# Minimum direct gap and effective electron mass of crystals of four elements: calculated values

In the table that follows, 11 crystals of four elements are listed together with their minimum direct gap and effective electron mass. These values were not measured but calculated, with optB86b-vdW in VASP 6.6.1. Relaxation of the crystal structures had been carried out earlier, with r2SCAN.

| crystal | structure | minimum direct gap (eV) | electron mass (mₑ) |
|---|---|---|---|
| BaSrTi2O6 | Cm | 2.3 | 0.78 |
| SrCaHf2O6 | I-42m | 4.3 | 0.81 |
| MgTaNbO6 | P-42_1m | 2.4 | 1.68 |
| Si2GeSnO8 | Cmm2 | 2.6 | 0.32 |
| Sr2HfTiO6 | Amm2 | 2.9 | 1.91 |
| GeSnSeS3 | P1 | 1.9 | 0.34 |
| TaNb2SbO10 | Pm | 2.1 | 0.69 |
| BaCaTi2O6 | P4/mmm | 2.0 | 0.58 |
| Mg2GaAgSe4 | Pmn2_1 | 1.5 | 0.15 |
| SrCaTi2O6 | P4/mmm | 2.1 | 0.56 |
| CaTi2PbO6 | P4/mmm | 2.0 | 0.62 |

Among the crystals of the table, SrCaHf2O6 had the largest minimum direct gap, at 4.3 eV, and Mg2GaAgSe4 the smallest, at 1.5 eV. As a tendency, the minimum direct gap increased along with the effective electron mass across the table. One exception was CaTi2PbO6: its effective electron mass was larger than that of Si2GeSnO8 (0.62 mₑ against 0.32 mₑ), yet its minimum direct gap, 2.0 eV, was smaller than the 2.6 eV of Si2GeSnO8. Splitting the table into the 4 crystals that contain strontium and the rest gave mean values of the minimum direct gap of 2.9 eV and 2.1 eV, respectively.